I computed the maximum zone-centre phonon frequency without LO shift, Poisson's ratio and longitudinal speed of sound for 15 crystals of space group P2/m with PET-OMAD-S, using UPET 0.3.1, and collect the results in the following table.

| crystal | max. phonon at Γ, no LO shift (cm⁻¹) | Poisson's ratio | longitudinal speed of sound (km/s) |
|---|---|---|---|
| Sn3TeSe2 | 147.1 | 0.3080 | 3.528 |
| TiMo7 | 274.8 | 0.3440 | 5.970 |
| ScAl2GaN4 | 688.4 | 0.2087 | 9.135 |
| Zr2TiN3 | 603.8 | 0.2665 | 7.893 |
| Al2CuAg | 363.7 | 0.3006 | 5.341 |
| Ag3RhSn4 | 218.2 | 0.3829 | 3.488 |
| YScIn2N4 | 591.0 | 0.2759 | 6.596 |
| YIn5N6 | 561.0 | 0.2606 | 5.931 |
| Al2CuPt | 358.4 | 0.3164 | 4.843 |
| Cd6Te5Se | 140.7 | 0.3172 | 3.410 |
| Hf5Nb3N8 | 593.0 | 0.2680 | 6.186 |
| Ti4Si3Ge | 374.6 | 0.3428 | 6.098 |
| TiTa2W3 | 233.9 | 0.3836 | 4.196 |
| TiNbMo2 | 263.0 | 0.3780 | 5.361 |
| YScN2 | 628.9 | 0.1939 | 8.252 |

The maximum zone-centre phonon frequency without LO shift ranges from 140.7 cm⁻¹ for Cd6Te5Se up to 688.4 cm⁻¹ for ScAl2GaN4. Crystals with a higher longitudinal speed of sound mostly have a higher maximum zone-centre phonon frequency without LO shift as well. Not every pair follows this. For TiMo7 the longitudinal speed of sound is 5.970 km/s and for Al2CuAg it is 5.341 km/s, so TiMo7 has the higher longitudinal speed of sound, yet the maximum zone-centre phonon frequency without LO shift of TiMo7, 274.8 cm⁻¹, is lower than that of Al2CuAg, 363.7 cm⁻¹. The same happens for TiNbMo2 and Al2CuPt. Of the two, TiNbMo2 has the higher longitudinal speed of sound (5.361 km/s, compared with 4.843 km/s for Al2CuPt), and still its maximum zone-centre phonon frequency without LO shift, 263.0 cm⁻¹, is lower than the 358.4 cm⁻¹ I get for Al2CuPt. The 6 crystals that contain nitrogen have a mean maximum zone-centre phonon frequency without LO shift of 611.0 cm⁻¹. For the others the mean is 263.8 cm⁻¹.